For 13 sheets that contain oxygen, the table gives the band gap and ionisation energy as calculated with HSE06@PBE in GPAW 26.7.0. rev-vdW-DF2 supplies the relaxed structures on which these calculations rest.

<table>
<tr><th>crystal</th><th>form</th><th>band gap (eV)</th><th>ionisation energy (eV)</th></tr>
<tr><td>PdSeO3</td><td>single layer</td><td>2.6</td><td>6.33</td></tr>
<tr><td>LiHO</td><td>single layer</td><td>5.6</td><td>6.57</td></tr>
<tr><td>PbC2O4</td><td>single layer</td><td>4.6</td><td>6.96</td></tr>
<tr><td>SnO</td><td>3 layers</td><td>2.6</td><td>5.66</td></tr>
<tr><td>CdH2O2</td><td>3 layers</td><td>3.4</td><td>5.61</td></tr>
<tr><td>Sn2PbO3</td><td>2 layers</td><td>2.1</td><td>4.98</td></tr>
<tr><td>GeSiO3</td><td>2 layers</td><td>4.2</td><td>6.14</td></tr>
<tr><td>ZnPtO2</td><td>3 layers</td><td>2.2</td><td>6.76</td></tr>
<tr><td>As3H5O10</td><td>single layer</td><td>5.3</td><td>9.17</td></tr>
<tr><td>LiH2NO3</td><td>2 layers</td><td>4.4</td><td>6.93</td></tr>
<tr><td>SnPbO2</td><td>4 layers</td><td>1.4</td><td>5.16</td></tr>
<tr><td>CdMoTeO6</td><td>2 layers</td><td>4.5</td><td>8.94</td></tr>
<tr><td>SnPb2O3</td><td>single layer</td><td>3.2</td><td>5.15</td></tr>
</table>

The band gap ranges from 1.4 eV for SnPbO2 to 5.6 eV for LiHO. Crystals with a higher ionisation energy mostly have a larger band gap as well.

ZnPtO2 and CdH2O2 break the tendency. The ionisation energy is higher for ZnPtO2 (6.76 eV, against 5.61 eV), while the band gap is smaller for ZnPtO2 (2.2 eV, against 3.4 eV). The 4 crystals that contain tin have a mean band gap of 2.3 eV, while the others average 4.1 eV.